**Minimum direct gap and mean nearest-neighbour distance in a set of crystals of three elements**

For 10 crystals of three elements, the minimum direct gap and mean nearest-neighbour distance given below were calculated with PBE using VASP. The mean atomic mass was obtained from the chemical formula rather than from the calculations.

```
crystal,minimum direct gap (eV),mean atomic mass (u),mean nearest-neighbour distance (Å)
CsTlCl3 (Fm-3m),1.6,89,2.953
AgPSe2 (C2/m),0.2,74,2.398
ZrHfS4 (I-4m2),1.0,66,2.533
Ga3As2P (I-4m2),0.6,65,2.443
TaClO2 (P4/mmm),2.1,62,2.082
LiAgCl2 (Pmn2_1),2.4,46,2.434
SrZrO3 (P4/mbm),3.4,45,2.213
Sc2GaN3 (C2/m),1.1,34,2.208
VAlC2 (R3m),1.5,25,1.905
LiMgF3 (Cmcm),7.1,18,1.986
```

A higher mean atomic mass tends to go with a larger mean nearest-neighbour distance in this table. The tendency does not hold for AgPSe2 and Ga3As2P. Although AgPSe2 has the higher mean atomic mass, 74 u compared with 65 u, its mean nearest-neighbour distance of 2.398 Å is smaller than the 2.443 Å of Ga3As2P. TaClO2 and SrZrO3 form a further exception: TaClO2 has the higher mean atomic mass (62 u against 45 u), yet its mean nearest-neighbour distance of 2.082 Å is smaller than the 2.213 Å of SrZrO3. Among these crystals, VAlC2 has the smallest mean nearest-neighbour distance, 1.905 Å, while that of CsTlCl3 is largest, 2.953 Å.